### Results for crystals that contain indium: Poisson's ratio, elastic constant C12 and maximum zone-centre phonon frequency without LO shift

This table collects calculated values of Poisson's ratio, elastic constant C12 and maximum zone-centre phonon frequency without LO shift for 10 crystals that contain indium. The calculations used PET-MAD-S 1.6+D3(BJ) as implemented in UPET.

| crystal | Poisson's ratio | C12 (GPa) | max. phonon at Γ, no LO shift (cm⁻¹) |
|---|---|---|---|
| Ga3In2As4P (R3m) | 0.269 | 39 | 358 |
| GaIn3Se3S (P3m1) | 0.268 | 26 | 287 |
| AlIn6As7 (R3m) | 0.311 | 43 | 368 |
| ScGaInN3 (P3m1) | 0.288 | 161 | 660 |
| GaIn7TeSe7 (P3m1) | 0.269 | 23 | 255 |
| GaIn2As2N (I-4m2) | 0.298 | 36 | 428 |
| ScInS2 (R-3m) | 0.268 | 24 | 312 |
| Sc3Al4InN8 (R-3m) | 0.200 | 118 | 741 |
| Al2InP2N (P3m1) | 0.318 | 68 | 559 |
| Ga7InSb8 (P3m1) | 0.259 | 33 | 228 |

The elastic constant C12 is highest for ScGaInN3 (161 GPa). It is lowest for GaIn7TeSe7 (23 GPa). Crystals with a higher maximum zone-centre phonon frequency without LO shift tend to have a higher elastic constant C12 as well. Compare ScInS2 with Ga7InSb8. The maximum zone-centre phonon frequency without LO shift is 312 cm⁻¹ for ScInS2 and 228 cm⁻¹ for Ga7InSb8. The elastic constant C12, however, is 24 GPa for ScInS2 and 33 GPa for Ga7InSb8, so it is lower for ScInS2. For the 4 crystals that contain nitrogen, the mean elastic constant C12 is 96 GPa. It is 31 GPa for all other crystals.